Table of formation energy and volume per atom for crystals of space group Cmmm

I calculated the formation energy and volume per atom of 10 crystals of space group Cmmm with PBE, using VASP, and collected the results in the table below. Unlike the other columns, the mean atomic mass needs no calculation beyond the formula.

```
crystal     formation energy (eV/atom)  mean atomic mass (u)  volume per atom (Å³)
In2CoAu                          0.001                121.39                  20.6
Ta3W                            −0.021                181.67                  17.7
Dy5Fe2B7                        −0.102                 71.42                  15.5
NbAl8CuRh2                      −0.315                 48.18                  18.0
Li7Pb2                          −0.317                 51.44                  18.6
TiRe                            −0.324                117.04                  15.2
Nb5MoN6                         −0.850                 53.71                  10.7
NbRu3O8                         −1.476                 43.68                  11.0
W2SnO8                          −1.844                 55.85                  12.0
NbW2MoO8                        −2.051                 57.04                  11.5
```

On the whole, a larger volume per atom goes with a higher formation energy in this table. This does not hold for Li7Pb2 and Ta3W: Li7Pb2 has the larger volume per atom of the two, 18.6 Å³ against 17.7 Å³, and still the lower formation energy, −0.317 eV/atom against −0.021 eV/atom. Of the crystals in the table, 3 contain oxygen. Their mean volume per atom is 11.5 Å³, while the others average 16.6 Å³.